**Computed density of states near the Fermi level, net spin moment per atom and volume per atom for crystals that contain titanium**

With PBE+D3(BJ) in the unnamed plane-wave code, the density of states near the Fermi level, net spin moment per atom and volume per atom were calculated for 9 crystals that contain titanium. The table collects the results.

| crystal | structure | DOS within 0.2 eV of the Fermi level (states/eV per atom) | net moment per atom (μB) | volume per atom (Å³) |
|---|---|---|---|---|
| TiTeS | P-6m2 | 0.762 | 0.039 | 21.420 |
| TiVSnS6 | Cm | 0.399 | 0.082 | 18.957 |
| TiReS4 | P-6m2 | 0.625 | 0.098 | 17.631 |
| NaTiWO4 | P3m1 | 0.431 | 0.099 | 10.834 |
| Ti2VSe2S4 | P3m1 | 0.330 | 0.108 | 18.270 |
| TiVTe4 | P2/m | 0.580 | 0.209 | 24.434 |
| Ti2Br3Cl3 | R3 | 0.708 | 0.250 | 24.688 |
| TiBr3 | R-3 | 0.716 | 0.250 | 26.590 |
| TiCl3 | R-3 | 0.666 | 0.250 | 22.538 |

TiReS4 and NaTiWO4 have nearly the same net spin moment per atom (0.098 μB and 0.099 μB) but clearly different volume per atom: 17.631 Å³ against 10.834 Å³. A larger net spin moment per atom usually goes with a larger volume per atom in this table, with some exceptions. Not every pair follows this. NaTiWO4 has a larger net spin moment per atom than TiTeS, 0.099 μB against 0.039 μB, yet its volume per atom is smaller: 10.834 Å³ against 21.420 Å³. A mean net spin moment per atom of 0.082 μB is found for the 4 crystals that contain sulfur, and one of 0.212 μB for all others.

Calculations of this kind do not show whether all of these crystals can be made. Some of them exist only on paper.